# Table of change in volume per atom and gap between filled and empty levels: boron-doped crystals that contain nitrogen

The change in volume per atom and gap between filled and empty levels of 11 boron-doped crystals that contain nitrogen were computed in VASP 6.6.1 at the PBEsol level and are listed here.

```
crystal,crystal structure,defect,change in volume (%),gap between filled and empty levels (eV)
GaAl3N4,P3m1,"B-doped, cell of 32 atoms",-3.6,3.23
Mg4Si2GeSnN8,P1,"B-doped, cell of 32 atoms",-1.9,0.00
ScAl2N3,Immm,"B-doped, cell of 30 atoms",0.5,1.38
TaNb2N3,R32,"B-doped, −1% biaxial strain in the (0001) plane, cell of 24 atoms",0.1,0.00
Si3Ge3N8,Cc,"B-doped, cell of 28 atoms",-4.2,0.00
Sc2AlN3,Cmc2_1,"B-doped, cell of 36 atoms",-0.3,1.01
Si3N4,P6_3/m,"B-doped, cell of 28 atoms",-2.5,0.00
SiGe5N8,R-3m,"B-doped, cell of 28 atoms",-3.4,0.00
SiGeSnN4,Pm,"B-doped, cell of 28 atoms",-0.1,0.05
GaN,wurtzite,"B-doped, cell of 36 atoms",-3.2,2.00
Al5InN6,Cm,"B-doped, cell of 24 atoms",-3.7,2.48
```

Sorting by the gap between filled and empty levels leaves the change in volume per atom without a clear pattern. Split by whether they contain aluminium, the crystals differ in mean gap between filled and empty levels: 2.02 eV for those 4, 0.29 eV for the others.